Crystals of two elements and their elastic constant C11, density of states at the Fermi level, shear modulus and Poisson's ratio

This table gives elastic constant C11, density of states at the Fermi level, shear modulus and Poisson's ratio for 6 crystals of two elements. The values are not measured. They were calculated with PBE+D3(BJ), using the unnamed plane-wave code.

\begin{tabular}{lrrrrr}
\hline
crystal & structure & C11 (GPa) & DOS at the Fermi level (states/eV per atom) & shear modulus (GPa) & Poisson's ratio \\
\hline
In2Te3 & R-3m & 77.2 & 0.239 & 16.99 & 0.32 \\
PtSe2 & CdI2 type & 190.9 & 0.255 & 44.00 & 0.24 \\
PtTe2 & CdI2 type & 164.0 & 0.453 & 41.35 & 0.26 \\
InS & P6\_3/mmc & 73.2 & 0.548 & 16.06 & 0.27 \\
NbTe2 & CdI2 type & 123.5 & 0.663 & 34.68 & 0.21 \\
TaSe2 & P6\_3/mmc & 160.9 & 0.919 & 26.41 & 0.28 \\
\hline
\end{tabular}

As a rule of thumb for this table, the higher the elastic constant C11, the higher the shear modulus. Not every pair of crystals follows it. The tendency does not hold for TaSe2 and NbTe2. For TaSe2, the elastic constant C11 is 160.9 GPa and the shear modulus is 26.41 GPa. For NbTe2, they are 123.5 GPa and 34.68 GPa. So TaSe2 has the higher elastic constant C11 but the lower shear modulus. Compare PtTe2 and TaSe2. Their elastic constants C11 are close, 164.0 GPa against 160.9 GPa. Their shear moduli are not: 41.35 GPa against 26.41 GPa.